For 7 crystals of space group R32, the elastic constant C13 and formation energy given here were computed at the MACE-MPA-0+D3(BJ) level using MACE 0.3.16. Of the quantities listed, the mean atomic mass is the one determined by the formula and not by the calculations.

| crystal | C13 (GPa) | formation energy (eV/atom) | mean atomic mass (u) |
|---|---|---|---|
| Na2NbNO6 | 21.33 | -1.4971 | 24.89 |
| PrSc3B4O12 | 89.38 | -3.2442 | 25.55 |
| MgGeO3 | 93.40 | -2.3304 | 28.99 |
| YScO3 | 95.07 | -3.7232 | 36.37 |
| CdSnO3 | 98.30 | -1.6320 | 55.82 |
| LuScO3 | 101.97 | -3.8268 | 53.58 |
| GeSnO3 | 109.57 | -1.4510 | 47.87 |

Of all entries, GeSnO3 shows the highest elastic constant C13 (109.57 GPa). At the other end stands Na2NbNO6, with 21.33 GPa. The elastic constants C13 and mean atomic masses broadly follow each other: where the elastic constant C13 is higher, the mean atomic mass is mostly higher too. GeSnO3 and CdSnO3 run counter to this tendency. GeSnO3 has the higher elastic constant C13 of the two, 109.57 GPa against 98.30 GPa, but a lower mean atomic mass, 47.87 u against 55.82 u.